Below you will find 18 crystals that contain tellurium. Their density and volume per atom were computed with PET-OMat-S in UPET 0.3.1. The mean atomic mass does not come out of the calculations but follows from the chemical formula.

\begin{tabular}{lrrrr}
\hline
crystal & structure & mean atomic mass (u) & density (g/cm³) & volume per atom (Å³) \\
\hline
Pb3Te2S & Cmmm & 151.48 & 7.64 & 32.907 \\
Pb6TeSe5 & P-6m2 & 147.14 & 6.42 & 38.056 \\
SnPb3TeSe2S & Fmmm & 132.24 & 7.30 & 30.079 \\
HfSnTe2Se2 & C2 & 118.39 & 5.19 & 37.844 \\
Cd6Te5Se & Cm & 115.95 & 5.47 & 35.221 \\
SrAg2Te2 & P-3m1 & 111.71 & 6.21 & 29.856 \\
MgCd3Te4 & Cc & 108.99 & 5.05 & 35.870 \\
MgZn2HgTe4 & P-4m2 & 108.26 & 5.53 & 32.517 \\
EuCdTeS & R3m & 106.01 & 6.30 & 27.945 \\
BeCd2Te3 & P3m1 & 102.77 & 5.40 & 31.608 \\
GeSnTeSe & P4/mmm & 99.48 & 5.91 & 27.934 \\
GaInTeSe & Ima2 & 97.78 & 5.48 & 29.611 \\
Zr6FeTe2 & P-62m & 95.38 & 7.44 & 21.292 \\
MgTe & zinc blende & 75.95 & 3.65 & 34.538 \\
Mg3Te2Se & P-3m1 & 67.85 & 4.56 & 24.714 \\
Zn5TeSe2S2 & R3m & 67.66 & 4.81 & 23.373 \\
ZnBeTeS & R3m & 58.51 & 4.48 & 21.702 \\
Mg2Be2TeSe3 & R3m & 53.89 & 3.81 & 23.517 \\
\hline
\end{tabular}

Crystals with a higher mean atomic mass tend to have a larger volume per atom as well, though not in every case. Not every pair follows this. For SrAg2Te2 the mean atomic mass is 111.71 u and the volume per atom is 29.856 Å³. For MgTe they are 75.95 u and 34.538 Å³. So the higher mean atomic mass here comes with the smaller volume per atom. Crystals that contain beryllium (3 of them) have a mean volume per atom of 25.609 Å³, whereas the other crystals average 30.784 Å³.